## Table of band gaps for crystals of space group R-3c that contain oxygen

GPAW 26.7.0 was used with MS2 to calculate band gaps. The calculations cover 7 crystals of space group R-3c that contain oxygen. The table below gives the results. PBE was used for an earlier relaxation of the crystal structures. The column for mean atomic mass does not come from the calculations. It is derived from the formula of each crystal.

```
crystal    band gap (eV)  mean atomic mass (u)
Al2O3               6.32                  20.4
YAlO3               5.45                  32.8
Sr3MgPtO6           3.02                  52.6
Sr3CaPtO6           2.71                  54.0
AgSbO3              0.00                  55.5
In2O3               1.14                  55.5
TaAgO3              1.92                  67.4
```

The data show an inverse tendency. A higher mean atomic mass generally comes with a smaller band gap. TaAgO3 and AgSbO3 are an example of an exception. Although the mean atomic mass of TaAgO3 is higher, at 67.4 u against 55.5 u, its band gap is larger, at 1.92 eV against 0.00 eV. Of all crystals in the table, Al2O3 has the largest band gap, with 6.32 eV. AgSbO3 has the smallest, with 0.00 eV.